Longitudinal speed of sound, volume per atom, Poisson's ratio and shear modulus for a set of crystals that contain chlorine: calculated values

Calculations with PET-OMAD-S in UPET were carried out for 12 crystals that contain chlorine. The table gives the resulting longitudinal speed of sound, volume per atom, Poisson's ratio and shear modulus.

```
crystal,longitudinal speed of sound (km/s),volume per atom (Å³),Poisson's ratio,shear modulus (GPa)
Ti2NCl (P-6m2),7.5,11.912,0.19,108.8
Na4H3Cl (Pm-3m),5.4,17.369,0.22,16.4
Ca2AsCl (R-3m),4.7,25.636,0.22,24.5
CsCl (CsCl type),2.8,33.541,0.26,10.5
Sr4H4Br3Cl (I4mm),3.9,20.346,0.26,21.5
RbK3Cl4 (Pm-3m),3.7,31.714,0.28,9.4
K4Br3Cl (Pm-3m),3.2,34.037,0.28,8.3
Rb2BrCl (P4/mmm),2.8,37.727,0.28,7.6
BaSrCl4 (P4/mmm),3.9,29.560,0.35,11.7
Cu4I3Cl (P-43m),3.5,24.322,0.35,16.2
MgCdAsCl (P-6m2),4.1,25.015,0.36,15.7
Cu2ICl (P-4m2),3.6,22.277,0.38,13.6
```

Of the crystals in the table, Rb2BrCl has the largest volume per atom at 37.727 Å³, and Ti2NCl the smallest at 11.912 Å³. As a rule, the crystals whose shear modulus is higher are those whose volume per atom is smaller. The tendency is not without exceptions. One departure from the trend concerns Ca2AsCl and Cu2ICl. With a shear modulus of 24.5 GPa, Ca2AsCl lies above Cu2ICl at 13.6 GPa, but its volume per atom, 25.636 Å³, is larger than that of Cu2ICl, 22.277 Å³.